Crystals of three elements compared by maximum zone-centre phonon frequency without LO shift, bulk modulus and Young's modulus

Here we collect calculated maximum zone-centre phonon frequency without LO shift, bulk modulus and Young's modulus for 11 crystals of three elements. The calculations used MACE-MPA-0 and were run in MACE.

```
crystal	structure	max. phonon at Γ, no LO shift (cm⁻¹)	bulk modulus (GPa)	Young's modulus (GPa)
AlAg6As	Pmm2	196.41	82.0	53.8
CsLaBi	I4/mmm	101.64	17.6	25.0
NiPdSi2	P2_1	322.53	161.7	111.9
MgPb6Se7	R-3m	228.63	45.9	55.5
Co2NiB	Pnma	621.22	232.0	246.1
Ga5InP6	Cm	359.95	78.0	103.7
CoAgSn8	C222	178.69	51.5	41.5
HfVN2	Pmmn	548.84	231.9	294.7
NiRu2Si6	Immm	413.02	174.5	116.0
La2CdSi	Amm2	195.57	44.9	55.9
Ge2Sn5C3	R3m	897.68	61.0	33.1
```

Looking at the Young's modulus column, the largest value is 294.7 GPa for HfVN2 and the smallest is 25.0 GPa for CsLaBi. The bulk modulus and the Young's modulus tend to go together in this table: a higher bulk modulus usually comes with a higher Young's modulus. Ge2Sn5C3 and La2CdSi go against this trend. Ge2Sn5C3 has the higher bulk modulus of the two (61.0 GPa against 44.9 GPa), yet its Young's modulus (33.1 GPa) is lower than that of La2CdSi (55.9 GPa).